Degree of spin polarisation near the Fermi level and net spin moment per atom, calculated with AM05 in VASP, for 10 crystals of space group P4/mmm. Values are below. Geometry came from an earlier relaxation with PBE, not with the method used here. Mean atomic mass is not a calculated result. It follows from the formula. Some of these crystals exist only on paper. Whether all of them can be made is not shown by these calculations.

```
crystal     mean atomic mass (u)  degree of spin polarisation (%)  net moment per atom (μB)
Fe2Co2NiPt                 80.55                            68.18                       1.7
HfRuPb2O6                  79.00                             9.41                       0.2
Al2CoPt                    76.99                             7.95                       0.2
Fe2CoPd                    69.26                            60.85                       1.9
MnFe2Co2Ni                 57.20                            57.93                       2.2
Mn6GaInC2                  53.82                            35.83                       1.0
MgTiCu2                    49.82                            13.43                       0.1
Mn6Zn2BN                   48.52                            33.72                       1.4
La2TiFeO6                  47.75                            67.45                       0.3
Al2CoNi                    42.90                            11.92                       0.1
```

Most crystals here follow one pattern. The larger the net spin moment per atom, the higher the degree of spin polarisation near the Fermi level. A few break it. HfRuPb2O6 and MgTiCu2 go against this. Net spin moment per atom: 0.2 μB for HfRuPb2O6, 0.1 μB for MgTiCu2. Degree of spin polarisation near the Fermi level: 9.41 % for HfRuPb2O6, 13.43 % for MgTiCu2. So HfRuPb2O6 has the larger net spin moment per atom but the lower degree of spin polarisation near the Fermi level.

4 crystals contain iron. Their mean degree of spin polarisation near the Fermi level is 63.60 %. The others average 18.71 %. Largest value of degree of spin polarisation near the Fermi level is for Fe2Co2NiPt (68.18 %). Smallest is for Al2CoPt (7.95 %).